Below are 18 crystals that contain tungsten with their density, formation energy and mean nearest-neighbour distance. The values come from calculations with PBE, run in SIESTA 5.4.2. The mean atomic mass was not calculated with the other values. It is taken from the formula.

```
crystal     structure  density (g/cm³)  formation energy (eV/atom)  mean nearest-neighbour distance (Å)  mean atomic mass (u)
TaW7            Im-3m           18.597                     -0.0528                                 2.77                 183.5
NiW3       Cu3Au type           17.040                      0.1932                                 2.76                 152.6
HfWTe8           P422            7.388                     -0.1933                                 2.90                 138.3
WAs            I4_1md           12.799                      0.2551                                 2.58                 129.4
WP             I4_1md           12.088                     -0.3678                                 2.47                 107.4
WSe3           P4/nmm            5.022                      0.2129                                 2.36                 105.2
WN          rock salt           15.745                      0.1495                                 2.19                  98.9
WMoC            I-4m2           12.923                     -0.0805                                 2.09                  97.3
W2Si3Ge          Aem2           10.217                     -0.1922                                 2.62                  87.4
WSi2           P6/mmm            9.352                      0.3444                                 2.54                  80.0
NbW2Si5Ge        I4mm            8.649                     -0.3196                                 2.64                  74.8
Ir3WO8           P2/m           11.068                     -1.0853                                 1.98                  74.0
HfW3O8           P2/m           10.083                     -2.1783                                 2.00                  71.5
TiW2Si5Ge        I4mm            8.157                     -0.3249                                 2.65                  69.8
W2F5           P4/mmm            5.948                     -1.3359                                 2.00                  66.1
W3MoO12          Cmmm            6.220                     -2.1453                                 1.91                  52.5
ZrWO5            Amm2            5.774                     -2.6849                                 1.92                  50.7
MgCuW2O8           P2            7.126                     -2.0249                                 1.90                  48.6
```

The mean nearest-neighbour distance is largest for HfWTe8 (2.90 Å) and smallest for MgCuW2O8 (1.90 Å). Most pairs of crystals follow one pattern. The one with the larger mean nearest-neighbour distance also has the higher mean atomic mass. TiW2Si5Ge and WN go against this. The mean nearest-neighbour distance of TiW2Si5Ge is larger, 2.65 Å against 2.19 Å. Yet its mean atomic mass is lower, 69.8 u against 98.9 u.